Crystals of space group P3m1, with computed formation energy and mean nearest-neighbour distance

For 6 crystals of space group P3m1, the formation energy and mean nearest-neighbour distance were calculated with MACE-MPA-0, using MACE 0.3.16, and the results are collected in the following table.

```
crystal	formation energy (eV/atom)	mean nearest-neighbour distance (Å)
Ti3Al3C4	-0.2888	2.072
TiTaNb4N6	-1.1509	2.211
Ba2SrZr2SnO9	-3.0364	2.259
NiPdGe	-0.3123	2.428
InNiCu	0.0501	2.556
Cd3HgSe2S2	-0.5268	2.627
```

When the mean nearest-neighbour distance is compared with the formation energy, no consistent pattern is found for these crystals. At one end of the range lies Cd3HgSe2S2, whose mean nearest-neighbour distance of 2.627 Å is the largest in the table. At the other end lies Ti3Al3C4, with 2.072 Å.